For 9 crystals with the rock-salt structure that contain oxygen, the Young's modulus, mean nearest-neighbour distance and elastic constant C12 were computed with PBEsol using Quantum ESPRESSO 7.5, and the results are collected in the following table.

```
crystal  Young's modulus (GPa)  mean nearest-neighbour distance (Å)  C12 (GPa)
BeO                     407.94                                1.806      211.2
MgO                     296.46                                2.108       90.4
CaO                     195.68                                2.384       59.3
ZnO                     185.85                                2.134      153.9
SrO                     147.91                                2.559       49.0
CuO                     115.36                                2.089      187.0
PbO                     103.75                                2.590       60.7
BaO                      99.16                                2.756       48.1
SnO                      65.75                                2.517       76.5
```

The mean nearest-neighbour distances range from 1.806 Å for BeO to 2.756 Å for BaO. When the crystals are compared in pairs, the one with the larger mean nearest-neighbour distance usually has the lower elastic constant C12. A counterexample is ZnO, whose mean nearest-neighbour distance (2.134 Å) is larger than that of MgO (2.108 Å) but whose elastic constant C12 (153.9 GPa) is higher than the value for MgO (90.4 GPa). MgO and CuO have nearly the same mean nearest-neighbour distance (2.108 Å and 2.089 Å) but clearly different elastic constants C12 (90.4 GPa and 187.0 GPa). A steady increase of the mean nearest-neighbour distance is observed on going down the group in BeO 1.806 Å, MgO 2.108 Å, CaO 2.384 Å, SrO 2.559 Å, BaO 2.756 Å.